This table contains shear modulus and elastic constant C13 of 19 crystals of four elements. The values come from MACE-MPA-0 calculations run in MACE.

```json
[
  {"crystal": "Na2TaNbO6", "structure": "P4/m", "shear modulus (GPa)": 100.59, "C13 (GPa)": 64.78},
  {"crystal": "ZrTa8AlC6", "structure": "P-6m2", "shear modulus (GPa)": 91.36, "C13 (GPa)": 158.06},
  {"crystal": "Hf2InFe4As", "structure": "R-3m", "shear modulus (GPa)": 55.62, "C13 (GPa)": 80.70},
  {"crystal": "Li2VBiO6", "structure": "P4/m", "shear modulus (GPa)": 58.10, "C13 (GPa)": 47.22},
  {"crystal": "LuMgNO", "structure": "P4/mmm", "shear modulus (GPa)": 140.58, "C13 (GPa)": 111.17},
  {"crystal": "Zn5CdSe4S2", "structure": "R3", "shear modulus (GPa)": 24.11, "C13 (GPa)": 33.11},
  {"crystal": "Al2Ga2PN3", "structure": "P3m1", "shear modulus (GPa)": 71.12, "C13 (GPa)": 81.79},
  {"crystal": "ZrHfTiSe6", "structure": "P3m1", "shear modulus (GPa)": 39.57, "C13 (GPa)": 34.25},
  {"crystal": "BaFe2SbP", "structure": "I4mm", "shear modulus (GPa)": 43.34, "C13 (GPa)": 83.97},
  {"crystal": "Mn3Co3AsP2", "structure": "P-62m", "shear modulus (GPa)": 70.20, "C13 (GPa)": 97.51},
  {"crystal": "La2AlFeO6", "structure": "R-3", "shear modulus (GPa)": 81.00, "C13 (GPa)": 93.70},
  {"crystal": "LiTi4CuAg2", "structure": "P4mm", "shear modulus (GPa)": 29.99, "C13 (GPa)": 62.90},
  {"crystal": "Na3TaH6O7", "structure": "R3", "shear modulus (GPa)": 20.05, "C13 (GPa)": 20.37},
  {"crystal": "Sr2ScTaO6", "structure": "P4/mmm", "shear modulus (GPa)": 88.26, "C13 (GPa)": 75.31},
  {"crystal": "Co2Ni2RuSi10", "structure": "R3m", "shear modulus (GPa)": 44.24, "C13 (GPa)": 134.95},
  {"crystal": "Hf2Ta3V2C7", "structure": "R3m", "shear modulus (GPa)": 206.13, "C13 (GPa)": 195.87},
  {"crystal": "CsCaI2Cl", "structure": "P4/mmm", "shear modulus (GPa)": 8.99, "C13 (GPa)": 8.02},
  {"crystal": "CaCu2PbSe4", "structure": "I-4", "shear modulus (GPa)": 4.52, "C13 (GPa)": 39.35},
  {"crystal": "Zr3Hf3C2N2", "structure": "R32", "shear modulus (GPa)": 101.04, "C13 (GPa)": 132.32}
]
```

- Elastic constant C13 and shear modulus tend to move together here. Crystals with a higher elastic constant C13 mostly show a higher shear modulus.
- Compared with Na2TaNbO6, Co2Ni2RuSi10 has a higher elastic constant C13 (134.95 GPa against 64.78 GPa) but a lower shear modulus (44.24 GPa against 100.59 GPa), contrary to the tendency.
- Hf2Ta3V2C7 has the highest elastic constant C13, at 195.87 GPa. CsCaI2Cl has the lowest, at 8.02 GPa.
- The 3 crystals that contain carbon have a mean elastic constant C13 of 162.08 GPa. For the others the mean is 66.82 GPa.